A table of change in volume per atom, distance to the site's neighbours and substitution energy for arsenic-doped crystals

In this example, CP2K 2026.2 and LDA were used to calculate the change in volume per atom, distance to the site's neighbours and substitution energy for 12 arsenic-doped crystals, and the results are collected in the table below.

| crystal | crystal structure | defect | change in volume (%) | mean distance to neighbours (Å) | substitution energy (eV) |
|---|---|---|---|---|---|
| Si3Ge5 | P3m1 | As-doped, cell of 32 atoms | 0.347 | 2.445 | 0.5 |
| Zr2CuSb3 | P-4m2 | As-doped, cell of 24 atoms | −1.471 | 2.756 | −0.2 |
| SnBiSbSe4 | R3m | As-doped, cell of 28 atoms | −1.642 | 2.930 | 0.7 |
| GaIn3Se2S2 | P3m1 | As-doped, cell of 32 atoms | −0.764 | 2.583 | 1.8 |
| Si5Ge2 | Imm2 | As-doped, cell of 28 atoms | −0.245 | 2.411 | 0.4 |
| Si5Sn | P3m1 | As-doped, cell of 24 atoms | 0.336 | 2.512 | 0.3 |
| Ge4Sn | R3m | As-doped, cell of 30 atoms | −0.642 | 2.473 | 0.3 |
| CoNi3Si8 | Cmmm | As-doped, cell of 24 atoms | 1.925 | 2.557 | 1.1 |
| MgSnTeS | R3m | As-doped, cell of 52 atoms | −0.032 | 2.732 | 1.3 |
| SiGe2Pb | P-4m2 | As-doped, cell of 32 atoms | 0.464 | 2.575 | 0.3 |
| GeSb2Te3S | R3m | As-doped, cell of 28 atoms | −1.248 | 2.983 | 0.2 |
| P | Cmce | As-doped, cell of 24 atoms | 0.879 | 2.355 | 0.2 |

Among these crystals, As-doped CoNi3Si8 has the largest change in volume per atom (1.925 %). The smallest value, −1.642 %, is found for As-doped SnBiSbSe4. As a general pattern, the distance to the site's neighbours tends to be smaller where the change in volume per atom is larger. Some crystals may not follow it. Looking closely, As-doped CoNi3Si8 and As-doped Si5Ge2 do not fit the pattern. The change in volume per atom is 1.925 % for As-doped CoNi3Si8 and −0.245 % for As-doped Si5Ge2, while the distance to the site's neighbours is 2.557 Å for As-doped CoNi3Si8 and 2.411 Å for As-doped Si5Ge2, so the distance to the site's neighbours of As-doped CoNi3Si8 is larger. Splitting the table into two groups helps. Those that contain antimony, 3 crystals in all, average −1.454 % in change in volume per atom, compared with 0.252 % for the rest. All defects here are neutral. Their energies refer to atoms exchanged with the pure elements.